## Band gaps of crystals that contain zinc

Band gaps were calculated for 11 crystals that contain zinc with B3LYP in VASP 6.6.1 and are collected below. Relaxation was done separately, with PBE. Mean atomic mass: taken from the formula, not computed. Calculations like these say nothing about whether each crystal can actually be made. Some of them exist only on paper.

| crystal | band gap (eV) | mean atomic mass (u) |
|---|---|---|
| MgZn3Cd2O6 (C2) | 2.4 | 45 |
| LaZnSbO (P4/nmm) | 1.0 | 86 |
| Zn2TeSe (R3m) | 1.7 | 84 |
| ZnCdO2 (R3m) | 1.7 | 52 |
| ZnCdO2 (Pmc2_1) | 1.9 | 52 |
| ZnCdTeSe (Pmm2) | 1.6 | 96 |
| ZnCd3Se4 (P-43m) | 1.8 | 90 |
| Zn2TeSe (P3m1) | 1.7 | 84 |
| Mg2Zn3CdO6 (C2) | 3.1 | 38 |
| Zn4CdS5 (I-4m2) | 3.1 | 53 |
| Zn3Te2S (I-4m2) | 2.2 | 81 |

Crystals that contain cadmium: 7, mean band gap 2.2 eV. All others: mean 1.6 eV. Where the band gap is larger, the mean atomic mass is mostly lower. Zn3Te2S and ZnCdO2 (R3m) go against the trend. Band gap: 2.2 eV and 1.7 eV. Mean atomic mass: 81 u and 52 u, so the mean atomic mass of Zn3Te2S is higher. ZnCd3Se4 and Zn2TeSe (R3m) also go against the trend: ZnCd3Se4 has the larger band gap (1.8 eV vs. 1.7 eV), but its mean atomic mass is higher (90 u vs. 84 u).